### Table of change in volume per atom and distance to the site's neighbours for bismuth-doped crystals that contain tellurium

Calculated values of change in volume per atom and distance to the site's neighbours are given below for 13 bismuth-doped crystals that contain tellurium. All calculations were performed with PBEsol in the unnamed code.

```
crystal     crystal structure                      defect  change in volume (%)  mean distance to neighbours (Å)
MgZnCdTe3                P3m1  Bi-doped, cell of 36 atoms                 0.179                           2.8116
InCuTe2                 I-42d  Bi-doped, cell of 32 atoms                 0.299                           2.7283
Mn3Cd2Te5                 R3m  Bi-doped, cell of 30 atoms                 0.785                           3.0717
BeTe                 wurtzite  Bi-doped, cell of 36 atoms                 0.178                           2.4744
BaYAgTe3                 Cmcm  Bi-doped, cell of 36 atoms                −0.164                           3.0324
Cu2HgSiTe4              I-42m  Bi-doped, cell of 32 atoms                 0.449                           2.6756
Sn4TeSe2S5                 Cm  Bi-doped, cell of 24 atoms                 3.259                           2.9333
Mg2Zn3Te5                 R3m  Bi-doped, cell of 30 atoms                 3.535                           3.0513
CdHg4Te5                I-4m2  Bi-doped, cell of 30 atoms                 2.565                           3.0301
AlCd2AgTe4               Pmm2  Bi-doped, cell of 32 atoms                 0.033                           2.7618
MgPbTeSe                  R3m  Bi-doped, cell of 28 atoms                −0.010                           3.0888
Cd4Te3S                  Pmm2  Bi-doped, cell of 32 atoms                 0.297                           2.8067
TaCu3Te4                P-43m  Bi-doped, cell of 32 atoms                −0.109                           2.6915
```

Of the listed crystals, Bi-doped Mg2Zn3Te5 has the largest change in volume per atom, at 3.535 %, and Bi-doped BaYAgTe3 the smallest, at −0.164 %. Across the table, the distance to the site's neighbours shows no clear dependence on the change in volume per atom.